Calculated values, PBEsol in VASP: surface energy and band gap for 7 films that contain selenium, one row per crystal.

```
crystal           crystal structure    film  surface energy (J/m²)  band gap (eV)
Ni3Se4(001)                    C2/m  10.5 Å                  1.035           0.00
KLiNb2Se4(11-20)              P-3m1   3.5 Å                  0.918           0.00
SrSe(110)                 rock salt  19.7 Å                  0.794           1.69
Al2Se3(010)                      Cc  13.4 Å                  0.424           1.90
TeSe5(100)                       C2  21.0 Å                  0.362           0.45
Pb2SeS(110)                    P4mm  18.4 Å                  0.256           0.75
CuSe2(010)                     Pnnm   6.1 Å                  0.222           0.00
```

I find no clear relation between the surface energy and the band gap in this table.